Listed here are 15 point defects in crystals that contain niobium, each with its distance to the site's neighbours and change in volume per atom as calculated in the unnamed plane-wave code at the r2SCAN+SOC level.

| crystal | crystal structure | defect | mean distance to neighbours (Å) | change in volume (%) |
|---|---|---|---|---|
| NbS | NiAs type | Sb-doped, cell of 48 atoms | 2.6604 | 1.87 |
| Nb5Si3 | P6_3/mcm | Sb-doped, cell of 32 atoms | 2.8901 | 1.70 |
| TaNbN2 | P-6m2 | 6.25% F | 2.3072 | 0.96 |
| Nb2AlMo2C3 | P6_3/mmc | 16.7% Cd | 3.0382 | 0.64 |
| Nb3Si | Pm-3n | Ge-doped, cell of 32 atoms | 2.8802 | 0.39 |
| Nb2Al3Cu | P6_3/mmc | 8.33% Pd | 2.5131 | 0.31 |
| Nb3In | Pm-3n | Ti-doped, cell of 32 atoms | 3.0865 | −0.06 |
| NbN | WC type | Ru-doped, cell of 36 atoms | 2.3180 | −0.15 |
| NbIr | P4/mmm | Mo-doped, cell of 32 atoms | 2.7687 | −0.34 |
| Nb4O5 | P4_2/nmc | W-doped, cell of 36 atoms | 2.1133 | −0.46 |
| Nb2GaC | P6_3/mmc | Si-doped, cell of 32 atoms | 2.9571 | −0.51 |
| KNbO3 | Amm2 | Ba-doped, cell of 30 atoms | 2.8202 | −0.57 |
| NbC | rock salt | W-doped, cell of 32 atoms | 2.2137 | −0.60 |
| NbB2 | P6/mmm | V-doped, cell of 54 atoms | 2.4052 | −0.75 |
| NbTl3S4 | I-43m | 16.7% Hg | 2.9334 | −2.99 |

Ti-doped Nb3In shows the largest distance to the site's neighbours in this set, 3.0865 Å, and W-doped Nb4O5 the smallest, 2.1133 Å. In this table the change in volume per atom and the distance to the site's neighbours show no clear relation to each other.